**Computed density, bulk modulus and minimum optical phonon frequency for crystals of space group P2/m**

Using MACE 0.3.16 and MACE-MPA-0, we obtained the density, bulk modulus and minimum optical phonon frequency of 14 crystals of space group P2/m, listed in the table that follows.

| crystal | density (g/cm³) | bulk modulus (GPa) | min. optical phonon at Γ (cm⁻¹) |
|---|---|---|---|
| TiMo3N4 | 8.2 | 372 | 51.03 |
| AlAgPt2Mo12 | 11.0 | 268 | 38.92 |
| AgMo5 | 10.1 | 229 | 68.93 |
| FeNi2Pt | 12.2 | 215 | 84.82 |
| Hf3NbO8 | 8.3 | 210 | -41.91 |
| Co3Ni | 9.0 | 210 | 108.90 |
| Ti2FeMo | 7.0 | 183 | 148.40 |
| KLaZrTiO6 | 5.2 | 159 | -237.09 |
| Ti3Al2Ga | 4.6 | 124 | 118.23 |
| GaIn3Cu4O8 | 6.1 | 119 | 35.18 |
| InCu2BiO4 | 6.8 | 96 | 22.71 |
| Sn4Pb2Se3S3 | 6.2 | 50 | -81.60 |
| InAg7O4 | 6.8 | 40 | 17.64 |
| ZnSnPb2Te4 | 7.2 | 40 | -48.58 |

With a nearly equal density (8.2 g/cm³ versus 8.3 g/cm³), TiMo3N4 and Hf3NbO8 still have a markedly different bulk modulus, 372 GPa versus 210 GPa. On the whole, the bulk modulus rises with the density. ZnSnPb2Te4 and KLaZrTiO6 run against this pattern. ZnSnPb2Te4 has the higher density (7.2 g/cm³ vs. 5.2 g/cm³), and still its bulk modulus, 40 GPa, is lower than the 159 GPa found for KLaZrTiO6. Splitting the table, we find a mean bulk modulus of 263 GPa for the 4 crystals that contain molybdenum and of 126 GPa for all others.

We list imaginary phonon frequencies as negative numbers in the table. Any negative entry therefore shows that the structure is unstable in this form. Not all of these crystals are necessarily accessible in practice, since calculations of this kind cannot show whether they can be made, and some exist only on paper.